This table holds calculated values of the band gap and effective hole mass for 10 crystals of space group R3m that contain carbon, obtained with PBE in SIESTA. The formula fixes the mean atomic mass, so this column does not depend on the calculations.

```
crystal   band gap (eV)  hole mass (mₑ)  mean atomic mass (u)
TiZnCS              0.5           1.038                    39
Si6SnC7             0.7           0.573                    27
Zr2Si3C5            0.8           1.079                    33
SiSnC2              0.9           0.395                    43
HfSi6C7             1.0           0.867                    31
Si4SnC5             1.1           0.614                    29
HfSi4C5             1.1           0.722                    35
Si7GeC8             1.1           0.600                    23
Si4GeC5             2.0           0.587                    25
BaCO3               4.5           2.507                    39
```

The band gap is largest for BaCO3, at 4.5 eV, and smallest for TiZnCS, at 0.5 eV. In this table, the mean atomic mass does not follow the band gap in any clear way.